**Table of density of states near the Fermi level and formation energy for crystals that contain niobium**

Calculated density of states near the Fermi level and formation energy of 15 crystals that contain niobium (PBEsol, ABINIT). Mean atomic masses follow from the formulas, not from the calculations.

```
crystal     structure  mean atomic mass (u)  DOS within 0.2 eV of the Fermi level (states/eV per atom)  formation energy (eV/atom)
Ta3Nb            Cmmm                   159                                                       1.42                       0.004
TaNb2W          F-43m                   138                                                       1.05                      -0.043
HfNbSiC           R3m                    78                                                       0.64                      -0.620
Nb2Si2Ge3C       Amm2                    59                                                       0.64                       0.464
YNbSi4         I4/mmm                    49                                                       0.57                      -0.165
TaNbN          P4/nmm                    96                                                       0.55                      -0.851
TaNbSe5          I4mm                    96                                                       0.53                      -0.211
NbWMo            Fmm2                   124                                                       0.49                      -0.070
ZrNbSi4          Amm2                    49                                                       0.45                      -0.615
Nb4C3             R3m                    58                                                       0.44                      -0.584
Zr2TaNbN4       P-6m2                    64                                                       0.38                      -1.615
Ta3NbC4        P4/mmm                    85                                                       0.31                      -0.684
HfTa3NbC5        I4mm                    87                                                       0.31                      -0.751
TaNbP2          P-6m2                    84                                                       0.18                      -1.063
TaNbN2          P-6m2                    75                                                       0.08                      -1.377
```

Of all entries, Ta3Nb has the highest density of states near the Fermi level and TaNbN2 the lowest density of states near the Fermi level, at 1.42 states/eV per atom and 0.08 states/eV per atom. Where the density of states near the Fermi level is higher, the formation energy is mostly higher as well.

Compared with NbWMo, HfNbSiC has the higher density of states near the Fermi level (0.64 states/eV per atom against 0.49 states/eV per atom), yet its formation energy of -0.620 eV/atom is lower than the -0.070 eV/atom of NbWMo. The tendency fails for TaNbN and Nb4C3 too: although the density of states near the Fermi level of TaNbN (0.55 states/eV per atom) is higher than that of Nb4C3 (0.44 states/eV per atom), its formation energy (-0.851 eV/atom) is lower than that of Nb4C3 (-0.584 eV/atom).